### Electron affinity and band gap of films with (110) faces

The values in this table were calculated, not taken from elsewhere: electron affinity and band gap for 12 films with (110) faces, from PBEsol runs in Quantum ESPRESSO 7.5.

```
crystal	crystal structure	film	electron affinity (eV)	band gap (eV)
InN(110)	–	11 Å, In at the surface	4.861	0.4
VCrO4(110)	Cmcm	9.2 Å	4.699	0.2
ZnSe2(110)	Pa-3	8.8 Å	4.312	0.9
PbS(110)	rock salt	16.7 Å	3.745	0.8
PbSe(110)	–	9 Å, Pb at the surface	3.735	1.0
GeSn(110)	zinc blende	6.5 Å, H-capped	3.682	0.9
HfTiO4(110)	Pmc2_1	3.6 Å	3.610	3.9
ZnTe(110)	zinc blende	8.6 Å	3.322	1.9
SrGeF6(110)	Fm-3m	5.9 Å	3.044	5.5
Sc2GaN3(110)	I4/mmm	6.6 Å	2.676	1.3
NaBr(110)	rock salt	6.3 Å	2.311	3.5
CsCl(110)	rock salt	9.7 Å	1.196	4.4
```

In terms of electron affinity, InN(110) was at the top with 4.861 eV and CsCl(110) at the bottom with 1.196 eV. Crystals with a larger band gap mostly had a smaller electron affinity. This did not hold for HfTiO4(110) compared with Sc2GaN3(110). With a larger band gap of 3.9 eV against 1.3 eV, HfTiO4(110) still had a larger electron affinity, 3.610 eV against 2.676 eV.